# Point defects in crystals that contain calcium compared by maximum gap near the Fermi level and change in volume per atom

Below are calculated values of maximum gap near the Fermi level and change in volume per atom for 9 point defects in crystals that contain calcium. The calculations used PBEsol in the unnamed code.

| crystal | crystal structure | defect | max. gap near the Fermi level (eV) | change in volume (%) |
|---|---|---|---|---|
| CaF2 | fluorite | 12.5% Nb | 6.203 | -1.47 |
| CaZnO2 | P-4m2 | Sn-doped, cell of 32 atoms | 0.507 | 4.81 |
| CaWO4 | I4_1/a | 10% Mg | 3.995 | -1.48 |
| Ca3SiO | Imma | 12.5% S | 0.200 | 4.36 |
| Ca2SnO4 | Pbam | Pb-doped, cell of 28 atoms | 2.340 | 1.43 |
| CaHf2PbO6 | Imm2 | Ag-doped, cell of 40 atoms | 3.148 | -0.39 |
| CaSc2O4 | Cmcm | Y-doped, cell of 42 atoms | 2.636 | -0.40 |
| Ca2Sn3O8 | C2/m | Ta-doped, cell of 26 atoms | 2.409 | 0.71 |
| CaHgSO | P6_3mc | Y-doped, +1.6% biaxial strain in the (0001) plane, cell of 32 atoms | 0.689 | 0.29 |

Of all entries, Sn-doped CaZnO2 shows the largest change in volume per atom (4.81 %). The smallest change in volume per atom belongs to CaWO4 with 10% Mg (-1.48 %). Where the change in volume per atom is larger, the maximum gap near the Fermi level is mostly smaller. CaF2 with 12.5% Nb has a larger change in volume per atom than CaWO4 with 10% Mg, at -1.47 % against -1.48 %. Yet its maximum gap near the Fermi level is larger, at 6.203 eV against 3.995 eV.